For this report, the minimum direct gaps of 12 crystals that contain sodium were calculated with WC using FLEUR MaX-R8.1, and the results are collected in the following table. These calculations start from crystal structures which had been relaxed with LDA beforehand. It should be said that the mean atomic mass does not come from the calculations but simply from the formula of each crystal.

```
crystal                    minimum direct gap (eV)  mean atomic mass (u)
Na2Cd3Te4 (P-43m)                              1.0                    99
NaTaSO2 (P4/mmm)                               1.4                    54
NaYAsBr (R3m)                                  2.1                    67
Na2Mg3Te4 (P-43m)                              2.2                    70
Na3ICl2 (P-6m2)                                2.6                    44
Na2S (antifluorite)                            2.6                    26
NaTaO3 (cubic perovskite)                      3.0                    50
NaTlF4 (R-3m)                                  3.3                    51
Na4BrCl3 (Pmmm)                                3.6                    35
NaInF4 (R-3m)                                  4.7                    36
NaGaF4 (R-3m)                                  5.0                    28
NaYF4 (R-3m)                                   7.1                    31
```

Of all the crystals in the table, NaYF4 has the largest minimum direct gap at 7.1 eV, while Na2Cd3Te4 has the smallest minimum direct gap at 1.0 eV. In most cases, the crystals with a larger minimum direct gap are the ones whose mean atomic mass is lower, so the two properties tend to change in opposite directions. When NaInF4 and Na2S are compared, the tendency is reversed: NaInF4 has the larger minimum direct gap, 4.7 eV against 2.6 eV, yet its mean atomic mass is higher, 36 u against 26 u. A mean minimum direct gap of 5.0 eV is found for the 4 crystals that contain fluorine, against 2.3 eV for all the others.